We calculated the maximum atomic spin moment, outward shift of the neighbours and defect formation energy for 10 point defects in crystals that contain manganese, using r2SCAN in the unnamed code, and collected the results in the table that follows.

```
crystal,crystal structure,defect,max. spin moment of an atom (μB),mean outward shift of neighbours (Å),defect formation energy (eV)
MnHO2,P2_1/c,"O vacancy (4-fold site), cell of 31 atoms",3.753,0.03,3.848
BaMn2Sb2,I4/mmm,"Ba vacancy, cell of 24 atoms",4.130,0.03,3.950
MnInCu4,P6_3mc,"Cu-on-Mn antisite, cell of 36 atoms",4.272,-0.01,0.733
MnPt7,Fm-3m,"Mn vacancy, cell of 31 atoms",4.316,-0.03,2.364
MnPd2,Pnma,"Mn-on-Pd antisite (site 1 of 2), cell of 24 atoms",4.174,0.00,-0.446
MnCr2O4,spinel,"Cr vacancy, cell of 27 atoms",3.903,0.22,5.600
MnPd5Si,P4/mmm,"Mn-on-Si antisite, cell of 28 atoms",4.252,0.07,2.507
MnPt5P,P4/mmm,"Mn vacancy, cell of 27 atoms",4.269,-0.02,3.095
MnHgO3,cubic perovskite,"Mn vacancy, cell of 39 atoms",2.341,0.09,9.275
ScMnAsO,P4/nmm,"Mn vacancy, cell of 31 atoms",3.799,-0.11,0.007
```

The Mn vacancy in MnHgO3 comes out with the highest defect formation energy in the table, 9.275 eV, while the Mn-on-Pd antisite in MnPd2 has the lowest, -0.446 eV. There is a tendency here: where the outward shift of the neighbours is larger, the defect formation energy is usually higher too. Compare the Mn-on-Pd antisite in MnPd2 with the Mn vacancy in MnPt7. The outward shift of the neighbours is larger for the Mn-on-Pd antisite in MnPd2 (0.00 Å against -0.03 Å), but the defect formation energy of the Mn-on-Pd antisite in MnPd2 is lower (-0.446 eV against 2.364 eV). Of the crystals here, 4 contain oxygen. Their mean defect formation energy is 4.683 eV, against 2.034 eV for the others. The energies are for atoms exchanged with the pure elements, and the defects are neutral.